The table lists the mean nearest-neighbour distance and surface energy of 11 films that contain gallium, calculated with MACE-MPA-0 in MACE 0.3.16.

| crystal | crystal structure | film | mean nearest-neighbour distance (Å) | surface energy (J/m²) |
|---|---|---|---|---|
| Al2Ga(001) | C2/c | 6.9 Å | 2.8512 | 0.62 |
| Y2ScGaN4(010) | Cm | 8.1 Å | 2.0960 | 1.87 |
| AlGaAsN(11-20) | R3m | 3.6 Å | 1.9917 | 0.33 |
| AlGaIn2P4(010) | Cm | 6.0 Å | 2.3956 | 0.57 |
| V4GaS8(001) | F-43m | 4.9 Å | 2.3024 | 0.32 |
| Li2AlGaO4(010) | C2/m | 7.2 Å | 1.9177 | 1.64 |
| GaN(10-10) | wurtzite | 11.0 Å | 1.9067 | 1.50 |
| CeGa2Pd2(100) | P4/nmm | 4.2 Å | 2.6409 | 0.99 |
| MgSc2Ga2(100) | P4/mbm | 10.8 Å | 2.7493 | 1.44 |
| Y2GaSn2As(010) | Amm2 | 8.8 Å | 2.9702 | 0.75 |
| AlGaCo2(110) | P4/mmm | 6.0 Å | 2.4432 | 1.76 |

Surface energy and mean nearest-neighbour distance appear unrelated in these data. Mean nearest-neighbour distance: maximum 2.9702 Å (Y2GaSn2As(010)), minimum 1.9067 Å (GaN(10-10)).